Crystals that contain carbon compared by minimum direct gaps

This table covers 7 crystals that contain carbon. Its columns give the minimum direct gaps, computed with HSE06@PBE using GPAW. One point on the geometry. The structures come from an earlier relaxation with r2SCAN. One column is different. The mean atomic mass comes from the formula, not from the calculations.

| crystal | structure | mean atomic mass (u) | minimum direct gap (eV) |
|---|---|---|---|
| ZnCS3 | R-3c | 35 | 1.9 |
| Si2PbC3 | P6_3mc | 50 | 2.0 |
| CdCS3 | R-3c | 44 | 2.3 |
| Si7SnC8 | P3m1 | 26 | 3.6 |
| MgCd2C3N6 | C2/m | 31 | 3.8 |
| SiC | P-6m2 | 20 | 3.8 |
| CaCO3 | Ama2 | 20 | 7.1 |

In the table, CaCO3 has the largest minimum direct gap. That value is 7.1 eV. At the other end sits ZnCS3, with 1.9 eV. The minimum direct gap and the mean atomic mass tend to go opposite ways. A larger minimum direct gap usually comes with a lower mean atomic mass. There can be exceptions. Si2PbC3 and ZnCS3 break the pattern. The minimum direct gap of Si2PbC3 is larger: 2.0 eV against 1.9 eV. But its mean atomic mass is higher: 50 u against 35 u.